## Table of mean nearest-neighbour distance and formation energy for crystals of space group Imm2 that contain silver

The values in this table are calculated mean nearest-neighbour distance and formation energy for 8 crystals of space group Imm2 that contain silver, obtained with PBEsol as implemented in GPAW. Unlike the other columns, the mean atomic mass follows directly from each formula.

| crystal | mean atomic mass (u) | mean nearest-neighbour distance (Å) | formation energy (eV/atom) |
|---|---|---|---|
| AlCuAg | 66.1 | 2.5979 | -0.13 |
| LiAgB2C2 | 26.7 | 1.8954 | 0.05 |
| InAgBi | 143.9 | 3.0744 | 0.09 |
| CsK3Ag4O4 | 62.1 | 2.2580 | -0.78 |
| Ag2SnTe3 | 119.5 | 2.7275 | -0.08 |
| CoCuAg | 76.8 | 2.5651 | 0.36 |
| InCuAg | 95.4 | 2.7205 | 0.02 |
| Cs3KAg4O4 | 77.8 | 2.3103 | -0.78 |

Across the table, the mean nearest-neighbour distance tends to be larger in crystals whose mean atomic mass is higher. Cs3KAg4O4 departs from this pattern relative to AlCuAg. Its mean atomic mass is higher, 77.8 u against 66.1 u, while its mean nearest-neighbour distance is smaller, 2.3103 Å against 2.5979 Å. Of all entries, InAgBi has the largest mean nearest-neighbour distance (3.0744 Å) and LiAgB2C2 the smallest (1.8954 Å).